### Crystals of space group Cm that contain selenium: linear thermal expansion coefficient at 300 K and mean nearest-neighbour distance

Calculations with PET-OMAD-S in UPET gave the linear thermal expansion coefficient at 300 K and mean nearest-neighbour distance listed here. The table holds 8 crystals of space group Cm that contain selenium.

| crystal | linear thermal expansion at 300 K (×10⁻⁶/K) | mean nearest-neighbour distance (Å) |
|---|---|---|
| Na2In2Se3S | 22.71 | 2.77 |
| Na2In2SeS3 | 21.21 | 2.70 |
| Cd2TeSe | 4.23 | 2.69 |
| Mg4Te3Se | 5.87 | 2.68 |
| Cd2SeS | 3.84 | 2.55 |
| ZnCd3Se4 | 4.21 | 2.54 |
| Cd4SeS3 | 3.03 | 2.54 |
| Mg3ZnSe4 | 5.15 | 2.50 |

- Mean nearest-neighbour distance and linear thermal expansion coefficient at 300 K tend to go together. Where the mean nearest-neighbour distance is larger, the linear thermal expansion coefficient at 300 K is usually larger too.
- Compare Cd2SeS with Mg3ZnSe4. Cd2SeS has the larger mean nearest-neighbour distance: 2.55 Å against 2.50 Å. Its linear thermal expansion coefficient at 300 K is smaller, though: 3.84 ×10⁻⁶/K against 5.15 ×10⁻⁶/K.
- The largest mean nearest-neighbour distance in the table belongs to Na2In2Se3S. The smallest belongs to Mg3ZnSe4.